# Crystals that contain germanium: mean nearest-neighbour distance and minimum optical phonon frequency

So far, 11 crystals that contain germanium have been calculated with SevenNet-l3i5 in SevenNet, and their mean nearest-neighbour distance and minimum optical phonon frequency are listed in the table.

| crystal | mean nearest-neighbour distance (Å) | min. optical phonon at Γ (cm⁻¹) |
|---|---|---|
| NbGe2 (I4/mmm) | 2.804 | 130.89 |
| ZnGeN2 (P3m1) | 1.895 | 116.81 |
| NiRu3Si3Ge (Pm) | 2.413 | 103.62 |
| NiRuGe2 (P4/mmm) | 2.574 | 93.30 |
| SiGeSnN4 (P2_1/m) | 1.823 | 76.68 |
| Sc2CoGeN4 (P-6m2) | 1.989 | 69.48 |
| CdGeP2 (I-42d) | 2.418 | 62.08 |
| IrGe (C2/m) | 2.530 | 55.50 |
| SiGe2 (fluorite) | 2.676 | 32.75 |
| Ge2SnS3 (I4/mmm) | 2.600 | -86.72 |
| TiGe2SnO6 (Pmm2) | 1.979 | -132.12 |

As far as this table goes, knowing the mean nearest-neighbour distance says little about the minimum optical phonon frequency. With almost equal mean nearest-neighbour distances, 2.574 Å for NiRuGe2 and 2.600 Å for Ge2SnS3, the two still differ in minimum optical phonon frequency: 93.30 cm⁻¹ against -86.72 cm⁻¹.

In the phonon table, negative frequencies stand for imaginary ones. Where they appear, the structure is not stable in this form.